# Selected films that contain molybdenum: calculated work function and density of states near the Fermi level

The 10 films that contain molybdenum below are listed with their work function and density of states near the Fermi level, computed by PBEsol in CP2K. Before the calculations reported here, each structure was relaxed using r2SCAN.

```
crystal          crystal structure    film  work function (eV)  DOS within 0.2 eV of the Fermi level (states/eV per atom)
W3Mo4(110)                    C2/m   8.6 Å               4.444                                                        0.8
Ti3MoSi2C6(100)                 C2  14.5 Å               3.975                                                        0.3
NbMo2(10-10)                 P-3m1  11.6 Å               4.075                                                        0.8
HfTiMo2Si4(100)               C2/m   6.3 Å               4.235                                                        0.7
BaMo3Te3(0001)              P6_3/m  11.4 Å               3.343                                                        0.6
NbW2Mo3(100)                  C2/m  14.2 Å               4.263                                                        0.7
TaMoCN(11-20)                P-6m2   5.8 Å               4.008                                                        0.5
Mo2Si3Ge(010)                 Amm2   6.8 Å               4.338                                                        0.7
TaMoC2(11-20)                P-6m2   7.4 Å               4.220                                                        0.6
NiMo2(101)                  I4/mcm   7.4 Å               4.739                                                        1.1
```

NiMo2(101) has the highest density of states near the Fermi level in the table, 1.1 states/eV per atom. The lowest is that of Ti3MoSi2C6(100), 0.3 states/eV per atom. The table shows a broad positive relation between density of states near the Fermi level and work function: a higher density of states near the Fermi level usually accompanies a larger work function. Counter to this, NbMo2(10-10) combines a higher density of states near the Fermi level than NbW2Mo3(100) (0.8 states/eV per atom against 0.7 states/eV per atom) with a smaller work function (4.075 eV against 4.263 eV). Mean density of states near the Fermi level: 0.5 states/eV per atom for the 3 crystals that contain carbon, 0.8 states/eV per atom for the rest.